The table below lists the volume per atom and formation energy of 13 crystals of space group Cm. All values were calculated with rev-vdW-DF2 in CP2K 2026.2.

| crystal | volume per atom (Å³) | formation energy (eV/atom) |
|---|---|---|
| Si3GeSnC | 19.451 | 0.4033 |
| Si8GeC3 | 16.207 | 0.3741 |
| Si6Ge2Sn3C | 22.465 | 0.3332 |
| Se7S | 23.713 | 0.1119 |
| Mo3SnTe6Se2 | 27.347 | -0.1229 |
| Ge5Se7S3 | 22.480 | -0.1937 |
| Hf2TaNbWC5 | 11.314 | -0.7644 |
| TaWCN | 10.630 | -0.8016 |
| ReMo2S6 | 17.620 | -0.8917 |
| HfSnSeS3 | 23.583 | -1.0126 |
| Zr2WMoN4 | 11.203 | -1.0936 |
| Zr2Se3S | 24.905 | -1.4792 |
| HfSeS | 23.328 | -1.6128 |

The volume per atom was largest for Mo3SnTe6Se2, at 27.347 Å³, and smallest for TaWCN, at 10.630 Å³. Ordering the crystals by volume per atom did not bring their formation energy into any evident pattern. Separating the 3 crystals that contain tungsten from the others gave a mean volume per atom of 11.049 Å³ for the former and 22.110 Å³ for the latter.